Using PBE in VASP, I worked out the effective electron mass, band gap, effective hole mass and volume per atom for 12 crystals that contain copper, and these calculated values make up the table below. Measured densities are usually slightly higher than those from PBE, because PBE tends to give slightly larger volumes.

```json
[
  {"crystal": "Nb2Cu2O7 (C2/m)", "electron mass (mₑ)": 2.144, "band gap (eV)": 0.772, "hole mass (mₑ)": 3.2, "volume per atom (Å³)": 18.525},
  {"crystal": "TaCu3S4 (P-43m)", "electron mass (mₑ)": 1.282, "band gap (eV)": 1.926, "hole mass (mₑ)": 0.8, "volume per atom (Å³)": 21.432},
  {"crystal": "NbCu3Se4 (P-43m)", "electron mass (mₑ)": 1.103, "band gap (eV)": 1.371, "hole mass (mₑ)": 0.6, "volume per atom (Å³)": 23.492},
  {"crystal": "LaCuPCl (R3m)", "electron mass (mₑ)": 1.008, "band gap (eV)": 1.901, "hole mass (mₑ)": 1.6, "volume per atom (Å³)": 32.247},
  {"crystal": "NaCuO (I4/mmm)", "electron mass (mₑ)": 0.640, "band gap (eV)": 1.229, "hole mass (mₑ)": 3.6, "volume per atom (Å³)": 15.674},
  {"crystal": "LaCuTeO (P4/nmm)", "electron mass (mₑ)": 0.466, "band gap (eV)": 1.230, "hole mass (mₑ)": 0.4, "volume per atom (Å³)": 20.682},
  {"crystal": "LiCuAgTeS3I (P1)", "electron mass (mₑ)": 0.390, "band gap (eV)": 1.051, "hole mass (mₑ)": 0.7, "volume per atom (Å³)": 24.751},
  {"crystal": "K2CuBr2Cl (P3m1)", "electron mass (mₑ)": 0.375, "band gap (eV)": 1.303, "hole mass (mₑ)": 2.2, "volume per atom (Å³)": 28.925},
  {"crystal": "NaCuHgI4 (P222)", "electron mass (mₑ)": 0.295, "band gap (eV)": 0.851, "hole mass (mₑ)": 1.0, "volume per atom (Å³)": 41.542},
  {"crystal": "LiIn2CuS4 (I-4)", "electron mass (mₑ)": 0.157, "band gap (eV)": 0.761, "hole mass (mₑ)": 0.5, "volume per atom (Å³)": 22.505},
  {"crystal": "Cu2HgSiS4 (I-4)", "electron mass (mₑ)": 0.136, "band gap (eV)": 0.646, "hole mass (mₑ)": 0.3, "volume per atom (Å³)": 19.869},
  {"crystal": "CuBr (zinc blende)", "electron mass (mₑ)": 0.131, "band gap (eV)": 0.440, "hole mass (mₑ)": 0.4, "volume per atom (Å³)": 23.460}
]
```

Nb2Cu2O7 comes out with the largest effective electron mass in the table, 2.144 mₑ, whilst CuBr has the smallest effective electron mass, 0.131 mₑ. There is a general tendency for the effective electron mass to be larger where the band gap is larger. K2CuBr2Cl goes against this. Its band gap is larger than that of Nb2Cu2O7 (1.303 eV against 0.772 eV), yet its effective electron mass is smaller (0.375 mₑ against 2.144 mₑ).